The following table holds the volume per atom, density and minimum optical phonon frequency of 13 crystals that contain tantalum. The values come from calculations in UPET with PET-MAD-S 1.6. The mean atomic mass is taken from the formula, not calculated.

\begin{tabular}{lrrrr}
\hline
crystal & mean atomic mass (u) & volume per atom (Å³) & density (g/cm³) & min. optical phonon at Γ (cm⁻¹) \\
\hline
Ta3VSe10 (Cm) & 99 & 29.48 & 5.57 & -29.51 \\
Sr2Ta2GaIr4 (C2/m) & 153 & 21.98 & 11.55 & 72.35 \\
Ta5W3 (P2/m) & 182 & 17.14 & 17.64 & 101.00 \\
TaNb2Mo3 (P4/mmm) & 109 & 16.82 & 10.77 & 75.69 \\
Ta2WMo2 (C2/m) & 148 & 16.59 & 14.77 & 105.15 \\
Ta3Mo5 (Pmmm) & 128 & 16.49 & 12.87 & 83.00 \\
HfTa2NbSi4 (Pmm2) & 93 & 16.36 & 9.46 & -101.71 \\
TaNbGe4 (P2) & 94 & 16.03 & 9.74 & 97.82 \\
TiTaSi2 (Pm) & 71 & 15.27 & 7.75 & -95.44 \\
K2TaNbO6 (P4/mmm) & 45 & 12.78 & 5.82 & -186.47 \\
TaNb2C3 (R32) & 67 & 11.65 & 9.57 & 153.51 \\
TaNbC2 (R-3m) & 74 & 11.22 & 11.02 & 79.51 \\
TaVO5 (P-1) & 45 & 11.12 & 6.65 & 56.51 \\
\hline
\end{tabular}

- In most cases, a higher minimum optical phonon frequency goes with a higher density.
- TaNb2C3 and Sr2Ta2GaIr4 depart from this tendency. The minimum optical phonon frequency of TaNb2C3 is higher (153.51 cm⁻¹ against 72.35 cm⁻¹), but its density is lower (9.57 g/cm³ against 11.55 g/cm³).
- Likewise, Ta3VSe10 has a higher minimum optical phonon frequency than HfTa2NbSi4 (−29.51 cm⁻¹ against −101.71 cm⁻¹) and still shows a lower density (5.57 g/cm³ against 9.46 g/cm³).
- Of all entries, TaNb2C3 has the highest minimum optical phonon frequency (153.51 cm⁻¹) and K2TaNbO6 the lowest minimum optical phonon frequency (−186.47 cm⁻¹).

Imaginary phonon frequencies are reported in the table as negative values. Where they occur, the structure is not stable in this form.